**Point defects in crystals that contain titanium: change in volume per atom and density of states near the Fermi level**

For this part of the report, 8 point defects in crystals that contain titanium were calculated with r2SCAN in the unnamed code, and their change in volume per atom and density of states near the Fermi level are given in the table.

```json
[
  {"crystal": "Ti2N", "crystal structure": "I4_1/amd", "defect": "5% V", "change in volume (%)": -0.8, "DOS within 0.4 eV of the Fermi level (states/eV per atom)": 0.478},
  {"crystal": "Ti3AlC2", "crystal structure": "P6_3/mmc", "defect": "V-doped, cell of 48 atoms", "change in volume (%)": -0.7, "DOS within 0.4 eV of the Fermi level (states/eV per atom)": 0.299},
  {"crystal": "HfTiN2", "crystal structure": "Pmmn", "defect": "V-doped, cell of 32 atoms", "change in volume (%)": -0.6, "DOS within 0.4 eV of the Fermi level (states/eV per atom)": 0.355},
  {"crystal": "TiNb2N3", "crystal structure": "Cmcm", "defect": "12.5% Hf", "change in volume (%)": 0.8, "DOS within 0.4 eV of the Fermi level (states/eV per atom)": 0.380},
  {"crystal": "Hf2Ti5N7", "crystal structure": "C2/m", "defect": "14.3% C", "change in volume (%)": 0.9, "DOS within 0.4 eV of the Fermi level (states/eV per atom)": 0.370},
  {"crystal": "Ti5C2N3", "crystal structure": "C2/m", "defect": "11.1% B", "change in volume (%)": 1.2, "DOS within 0.4 eV of the Fermi level (states/eV per atom)": 0.300},
  {"crystal": "Ti2Cu", "crystal structure": "I4/mmm", "defect": "Zr-doped, cell of 27 atoms", "change in volume (%)": 1.5, "DOS within 0.4 eV of the Fermi level (states/eV per atom)": 0.666},
  {"crystal": "ZrTi4N5", "crystal structure": "R-3m", "defect": "20% B", "change in volume (%)": 3.7, "DOS within 0.4 eV of the Fermi level (states/eV per atom)": 0.349}
]
```

Of all the crystals in the table, Zr-doped Ti2Cu had the highest density of states near the Fermi level (0.666 states/eV per atom), and V-doped Ti3AlC2 had the lowest density of states near the Fermi level (0.299 states/eV per atom). Across the table, the change in volume per atom did not follow the density of states near the Fermi level in any clear way. V-doped Ti3AlC2 and Ti5C2N3 with 11.1% B had almost the same density of states near the Fermi level (0.299 states/eV per atom and 0.300 states/eV per atom), but their change in volume per atom differed clearly, at -0.7 % and 1.2 %.